For 14 crystals with the fcc structure, PBE calculations in VASP yield the density and lattice parameter a shown in the table.

| crystal | density (g/cm³) | a (Å) |
|---|---|---|
| La | 6.24 | 5.29 |
| Hf | 13.19 | 4.48 |
| Se | 6.45 | 4.33 |
| Nb | 8.24 | 4.21 |
| As | 6.44 | 4.26 |
| Cr | 7.29 | 3.62 |
| Tc | 11.12 | 3.87 |
| In | 6.94 | 4.79 |
| Pm | 6.64 | 5.25 |
| Yb | 8.18 | 5.20 |
| Re | 20.63 | 3.91 |
| Sr | 2.65 | 6.00 |
| Rb | 1.56 | 7.12 |
| Sn | 7.04 | 4.79 |

The density ranges from 1.56 g/cm³ for Rb up to 20.63 g/cm³ for Re. Crystals with a larger lattice parameter a mostly have a lower density. The trend fails for Yb against As: Yb leads in lattice parameter a (5.20 Å against 4.26 Å), but its density is higher (8.18 g/cm³ against 6.44 g/cm³). Tc and Re agree closely in lattice parameter a at 3.87 Å and 3.91 Å, but their densities of 11.12 g/cm³ and 20.63 g/cm³ are clearly apart.